Calculations with PBEsol in VASP gave the maximum zone-centre phonon frequency without LO shift, shear modulus and elastic constant C12 shown here. The set covers 19 crystals that contain sulfur.

```
crystal	structure	max. phonon at Γ, no LO shift (cm⁻¹)	shear modulus (GPa)	C12 (GPa)
ScCuS2	I-42d	366.90	11	68.3
Na3SbS4	I-43m	369.60	6	14.4
ZrHfS4	I-4m2	329.34	28	35.4
InAsS4	I-4	401.43	11	4.5
Pb5Se4S	I4/mmm	184.18	31	58.0
Au3AsS3	R3c	365.99	11	24.4
Cd3TeSeS	P3m1	263.60	15	39.6
GeSnS2	P4/mmm	169.76	39	67.5
K2BaS2	P-3m1	198.79	14	20.9
Pt3S4	Fd-3m	436.30	49	110.5
CdAg2S2	P-3m1	251.69	11	86.1
Zn3HgSe2S2	P3m1	324.16	26	51.1
NbS	NiAs type	399.20	111	140.1
AgS	zinc blende	215.97	5	71.5
Ni2SeS	R-3m	273.19	44	113.8
Cd2HgTe2S	P3m1	244.60	14	36.0
Cs2ZnS2O6	R-3m	908.95	20	52.8
Ca3ZnS4	Pm-3m	294.71	40	28.0
Ga2CS	P3m1	621.81	56	63.2
```

Of all entries, Cs2ZnS2O6 shows the highest maximum zone-centre phonon frequency without LO shift, 908.95 cm⁻¹. At the other end is GeSnS2, with 169.76 cm⁻¹. Sorting by shear modulus does not sort the maximum zone-centre phonon frequency without LO shift in any clear way. Split the table by whether the crystals contain zinc. The 3 that do have a mean maximum zone-centre phonon frequency without LO shift of 509.27 cm⁻¹. The others have 318.27 cm⁻¹.